**Distance to the site's neighbours and change in volume per atom of point defects in crystals that contain beryllium**

I calculated the distance to the site's neighbours and change in volume per atom of 19 point defects in crystals that contain beryllium with MACE-MPA-0, using MACE, and collected the results in the table below.

| crystal | crystal structure | defect | mean distance to neighbours (Å) | change in volume (%) |
|---|---|---|---|---|
| HfMnBe24 | C2/m | Ge-doped, cell of 26 atoms | 2.489 | 3.73 |
| Be3Cd2TeS4 | R3m | As-doped, cell of 30 atoms | 2.239 | 2.34 |
| BeO | wurtzite | 12.5% Li, +2.4% biaxial strain in the (0001) plane | 1.840 | 2.09 |
| ZnBeTeSe | P3m1 | Li-doped, cell of 36 atoms | 2.584 | 1.82 |
| BeCd2HgSe4 | Pmm2 | Bi-doped, cell of 32 atoms | 2.736 | 1.82 |
| ZnBe3Te4 | R3m | Al-doped, cell of 32 atoms | 2.636 | 1.07 |
| Be2Cu | cubic Laves | 6.25% Pd | 2.520 | 1.03 |
| ZnBe4Cu | F-43m | 12.5% Pt | 2.553 | 0.94 |
| BeS | zinc blende | Si-doped, cell of 54 atoms | 2.176 | 0.40 |
| MgBe4Se4S | Imm2 | P-doped, cell of 50 atoms | 2.291 | 0.21 |
| Ta3BeGa | Cmmm | Al-doped, cell of 30 atoms | 2.695 | 0.06 |
| Zn3Be2Te3Se2 | R3m | Bi-doped, cell of 30 atoms | 2.659 | 0.06 |
| Ca2Be4As3P | Cm | Se-doped, cell of 50 atoms | 2.471 | -0.03 |
| ZnBeTe2 | I-42d | Ga-doped, cell of 32 atoms | 2.695 | -0.58 |
| BeSe | zinc blende | S-doped, cell of 54 atoms | 2.163 | -0.66 |
| BeTe | zinc blende | Si-doped, cell of 54 atoms | 2.330 | -0.69 |
| BeSiN2 | Pna2_1 | B-doped, cell of 64 atoms | 1.639 | -1.25 |
| TiBe3 | R-3m | 11.1% V | 2.724 | -1.69 |
| Zn5BeO6 | P31m | 20% B | 1.505 | -11.70 |

I find the largest change in volume per atom for Ge-doped HfMnBe24 (3.73 %) and the smallest change in volume per atom for Zn5BeO6 with 20% B (-11.70 %). The change in volume per atom and the distance to the site's neighbours do not follow each other in any clear way here.